Table of density and volume per atom for crystals that contain selenium

The table lists density and volume per atom for 9 crystals that contain selenium, calculated at the rev-vdW-DF2 level with VASP. The mean atomic mass is not a calculated result but follows from the formula.

\begin{tabular}{lrrr}
\hline
crystal & density (g/cm³) & mean atomic mass (u) & volume per atom (Å³) \\
\hline
PbSe (rock salt) & 8.1 & 143.09 & 29.35 \\
HgSe (P3\_121) & 9.7 & 139.78 & 23.98 \\
HgSe (zinc blende) & 7.7 & 139.78 & 30.06 \\
MoSe2 (P6\_3/mmc) & 6.8 & 84.63 & 20.53 \\
GaAgSe2 (I-42d) & 5.5 & 83.88 & 25.23 \\
ZrSe2 (CdI2 type) & 5.5 & 83.06 & 25.18 \\
ZrSe3 (P2\_1/m) & 5.7 & 82.03 & 23.87 \\
GeSe (Pnma) & 5.4 & 75.80 & 23.49 \\
TiSe (P4/nmm) & 4.6 & 63.42 & 22.94 \\
\hline
\end{tabular}

HgSe (P3_121) has the highest density in the table (9.7 g/cm³), and TiSe has the lowest density (4.6 g/cm³). Where the density is higher, the mean atomic mass is mostly higher too. Compare ZrSe3 with GaAgSe2: the density is 5.7 g/cm³ against 5.5 g/cm³, while the mean atomic mass is 82.03 u against 83.88 u, so the mean atomic mass of ZrSe3 is lower despite its higher density. Despite heavier atoms, GaAgSe2 has the lower density. The reason is the volume per atom: 25.23 Å³ for GaAgSe2 against 23.87 Å³ for ZrSe3. Density is the mean atomic mass divided by that volume.